For 14 crystals of four elements, the density and mean nearest-neighbour distance were calculated with PBEsol using VASP, and the results are collected in the table below.

```
crystal	structure	density (g/cm³)	mean nearest-neighbour distance (Å)
Be2AlGaIr4	R-3m	14.971	2.4911
NiPdIr2Ge4	Pm	11.622	2.4275
TiTa2NbSi4	Pmm2	8.317	2.6238
Zr2NbCN2	I4mm	7.497	2.2288
InTlPN	R3m	7.242	2.3241
ZrHfTiSe6	P3m1	7.149	2.6227
Ni2Sb2PCl	P2_1	6.781	2.3647
Sc3Hf2N3O4	Immm	6.479	2.0318
Fe2Cu2Te3S	C2	6.415	2.3068
Y2Sc3InN6	C2/m	5.682	2.2798
NbV2SnO8	Immm	5.597	1.9649
Si4GeSn2C	Cm	4.366	2.2001
K3BaSe2Br	P4/mmm	2.980	3.2298
Cs2KGaCl6	F-43m	2.912	2.7507
```

The density ranges from 2.912 g/cm³ for Cs2KGaCl6 up to 14.971 g/cm³ for Be2AlGaIr4. No clear relationship between the density and the mean nearest-neighbour distance emerges from this table.